## Crystals of space group R3: Poisson's ratio, elastic constant C33, volume per atom and transverse speed of sound

Below are the Poisson's ratio, elastic constant C33, volume per atom and transverse speed of sound of 8 crystals of space group R3. None of these values is measured: each was calculated with PBEsol, using the unnamed plane-wave code.

```
crystal     Poisson's ratio  C33 (GPa)  volume per atom (Å³)  transverse speed of sound (km/s)
LiTa2AgSe6            0.363      93.52                21.824                             1.595
Si13C                 0.230     216.60                18.229                             5.275
Sc3InO6               0.314     244.50                11.826                             3.982
Hf3Si3N8              0.301     374.21                11.523                             3.118
MgSc2HfO6             0.297     245.80                11.477                             3.781
Lu2AlGaO6             0.311     250.14                11.249                             3.175
ScAl2InO6             0.269     253.43                 9.978                             4.432
ScAl3O6               0.268     356.59                 9.230                             5.476
```

There is a general tendency for the volume per atom to fall as the elastic constant C33 rises: a higher elastic constant C33 mostly goes with a smaller volume per atom. Hf3Si3N8 and Lu2AlGaO6 go against this tendency. The elastic constant C33 is higher for Hf3Si3N8 (374.21 GPa) than for Lu2AlGaO6 (250.14 GPa), whereas the volume per atom of Hf3Si3N8, 11.523 Å³, is larger than that of Lu2AlGaO6, 11.249 Å³. The volume per atom ranges from 9.230 Å³ for ScAl3O6 to 21.824 Å³ for LiTa2AgSe6.